We calculated the minimum direct gap, maximum zone-centre phonon frequency without LO shift, basal-plane lattice thermal conductivity at 300 K and minimum optical phonon frequency of 9 crystals of three elements with PBEsol, using the unnamed plane-wave code, and list them in the table.

\begin{tabular}{lrrrrr}
\hline
crystal & structure & minimum direct gap (eV) & max. phonon at Γ, no LO shift (cm⁻¹) & basal-plane lattice thermal conductivity at 300 K (W/(m K)) & min. optical phonon at Γ (cm⁻¹) \\
\hline
NaIO3 & P6\_3 & 4.0 & 792.7 & 1 & 84 \\
LiIO3 & P6\_3 & 3.6 & 777.4 & 2 & 108 \\
LiNbO3 & R3c & 3.5 & 876.0 & 4 & 148 \\
NaAlO2 & P4\_12\_12 & 3.6 & 854.8 & 4 & 59 \\
LuPO4 & I4\_1/amd & 6.0 & 1047.4 & 13 & 114 \\
ScPO4 & I4\_1/amd & 5.0 & 1061.0 & 13 & 118 \\
YPO4 & I4\_1/amd & 6.1 & 1037.0 & 13 & 111 \\
GaIn5P6 & P3m1 & 0.4 & 356.1 & 37 & 35 \\
SiGe2C3 & P3m1 & 3.2 & 833.3 & 205 & 140 \\
\hline
\end{tabular}

The maximum zone-centre phonon frequency without LO shift and the minimum direct gap largely go together: a higher maximum zone-centre phonon frequency without LO shift usually comes with a larger minimum direct gap. LiNbO3 and NaIO3 provide a counterexample. The maximum zone-centre phonon frequency without LO shift of LiNbO3 is higher (876.0 cm⁻¹ against 792.7 cm⁻¹), but the minimum direct gap of LiNbO3 is smaller (3.5 eV against 4.0 eV). The highest maximum zone-centre phonon frequency without LO shift belongs to ScPO4 (1061.0 cm⁻¹) and the lowest to GaIn5P6 (356.1 cm⁻¹).